Below you will find 6 films that contain tellurium. Their ionisation energy, minimum direct gap and electron affinity were calculated with PW91, and PySCF 2.15.1 was the program used. These calculations start from structures that had already been relaxed with r2SCAN.

| crystal | crystal structure | film | ionisation energy (eV) | minimum direct gap (eV) | electron affinity (eV) |
|---|---|---|---|---|---|
| Cd2HgTeS2(11-20) | P3m1 | 4.3 Å | 5.7 | 1.795 | 3.89 |
| Pb4TeSeS2(100) | C2/m | 21.1 Å | 5.0 | 0.772 | 4.38 |
| SrSnTe2(001) | – | 13 Å, Sn at the surface | 4.5 | 0.637 | 3.85 |
| SrCaTe2(001) | – | 13 Å, Ca at the surface | 4.4 | 2.056 | 2.39 |
| SrTe(001) | – | 13 Å, Sr at the surface | 4.1 | 2.063 | 2.09 |
| BaSrTe2(001) | – | 13 Å, Ba at the surface | 3.7 | 1.545 | 2.12 |

The highest ionisation energy belongs to Cd2HgTeS2(11-20), at 5.7 eV. At the other end sits BaSrTe2(001), whose ionisation energy of 3.7 eV is the lowest in the table. One trend stands out: when the electron affinity is larger, the ionisation energy is in most cases higher too.

Not every pair follows it. Compare Pb4TeSeS2(100) and Cd2HgTeS2(11-20): the electron affinity of Pb4TeSeS2(100) is 4.38 eV, that of Cd2HgTeS2(11-20) is 3.89 eV, but for the ionisation energy we find 5.0 eV for Pb4TeSeS2(100) and 5.7 eV for Cd2HgTeS2(11-20), so the ionisation energy of Pb4TeSeS2(100) is lower. Look at Cd2HgTeS2(11-20) next to SrSnTe2(001). Both have about the same electron affinity (3.89 eV against 3.85 eV), but the ionisation energy is 5.7 eV for Cd2HgTeS2(11-20) and 4.5 eV for SrSnTe2(001).